The data cover 6 crystals of space group P-6m2 that contain tin. Their Fermi velocity and mean nearest-neighbour distance were computed in VASP at the PBEsol level.

| crystal | mean Fermi velocity (×10⁵ m/s) | mean nearest-neighbour distance (Å) |
|---|---|---|
| CuAu2Sn | 9.424 | 2.64 |
| SrGeSn | 7.211 | 2.98 |
| Sn2TeSe | 6.497 | 3.05 |
| CuPd2Sn | 6.205 | 2.60 |
| GaIr2Sn | 5.653 | 2.59 |
| VSnH | 2.646 | 2.17 |

The mean nearest-neighbour distance ranges from 2.17 Å for VSnH to 3.05 Å for Sn2TeSe. As a rule, a larger mean nearest-neighbour distance comes with a higher Fermi velocity. The trend is clear but not strict. Sn2TeSe and CuAu2Sn form an exception. The mean nearest-neighbour distance of Sn2TeSe is 3.05 Å, against 2.64 Å for CuAu2Sn. The Fermi velocity of Sn2TeSe is 6.497 ×10⁵ m/s, which is lower than the 9.424 ×10⁵ m/s of CuAu2Sn.